# Volume per atom and density for elemental crystals

Calculated values (PBE, VASP 6.6.1) of the volume per atom and density are tabulated for 13 elemental crystals.

```json
[
  {"crystal": "N", "structure": "P4_332", "volume per atom (Å³)": 7.7, "density (g/cm³)": 3.03},
  {"crystal": "Cr", "structure": "C2/m", "volume per atom (Å³)": 11.8, "density (g/cm³)": 7.33},
  {"crystal": "Al", "structure": "P-3m1", "volume per atom (Å³)": 16.5, "density (g/cm³)": 2.71},
  {"crystal": "Si", "structure": "P2_12_12", "volume per atom (Å³)": 18.1, "density (g/cm³)": 2.58},
  {"crystal": "Ge", "structure": "P4_32_12", "volume per atom (Å³)": 21.6, "density (g/cm³)": 5.59},
  {"crystal": "Sn", "structure": "R-3", "volume per atom (Å³)": 28.2, "density (g/cm³)": 6.98},
  {"crystal": "Se", "structure": "P-1", "volume per atom (Å³)": 30.3, "density (g/cm³)": 4.33},
  {"crystal": "In", "structure": "P4_32_12", "volume per atom (Å³)": 30.9, "density (g/cm³)": 6.17},
  {"crystal": "Y", "structure": "bcc", "volume per atom (Å³)": 33.0, "density (g/cm³)": 4.47},
  {"crystal": "Y", "structure": "Pm-3n", "volume per atom (Å³)": 33.7, "density (g/cm³)": 4.38},
  {"crystal": "Br", "structure": "Ia-3", "volume per atom (Å³)": 35.0, "density (g/cm³)": 3.79},
  {"crystal": "La", "structure": "I4/mmm", "volume per atom (Å³)": 36.7, "density (g/cm³)": 6.29},
  {"crystal": "I", "structure": "I4_1/amd", "volume per atom (Å³)": 43.6, "density (g/cm³)": 4.84}
]
```

Of all entries, the density is highest for Cr, at 7.33 g/cm³, and lowest for Si, at 2.58 g/cm³. No tendency linking the density to the volume per atom can be made out from these values. For each crystal the density is the mean atomic mass divided by the volume per atom. Expressed in u and Å³, this ratio is converted to g/cm³ by multiplying by 1.6605.